Table of formation energy, volume per atom and density of states near the Fermi level for crystals of three elements

The table lists the formation energy, volume per atom and density of states near the Fermi level of 7 crystals of three elements, calculated with r2SCAN in VASP.

| crystal | formation energy (eV/atom) | volume per atom (Å³) | DOS within 0.2 eV of the Fermi level (states/eV per atom) |
|---|---|---|---|
| Lu2Pd2Pb (P4/mbm) | −0.872 | 21.403 | 0.48 |
| Zr2SiGe (Pmmm) | −0.602 | 18.849 | 0.35 |
| LiFeSb (P4/nmm) | −0.267 | 17.756 | 0.47 |
| TaVW2 (Pmmm) | −0.055 | 15.775 | 0.90 |
| AlInPt6 (P4/mmm) | −0.578 | 15.489 | 0.70 |
| SrCu2O3 (Cmmm) | −1.536 | 13.259 | 0.30 |
| NbVC2 (P4/mmm) | −0.499 | 10.361 | 0.52 |

A higher density of states near the Fermi level mostly goes with a higher formation energy. An exception is AlInPt6: its density of states near the Fermi level is higher than that of LiFeSb (0.70 states/eV per atom against 0.47 states/eV per atom), yet its formation energy is lower (−0.578 eV/atom against −0.267 eV/atom). Of the crystals listed, TaVW2 has the highest density of states near the Fermi level, at 0.90 states/eV per atom, and SrCu2O3 the lowest density of states near the Fermi level, at 0.30 states/eV per atom.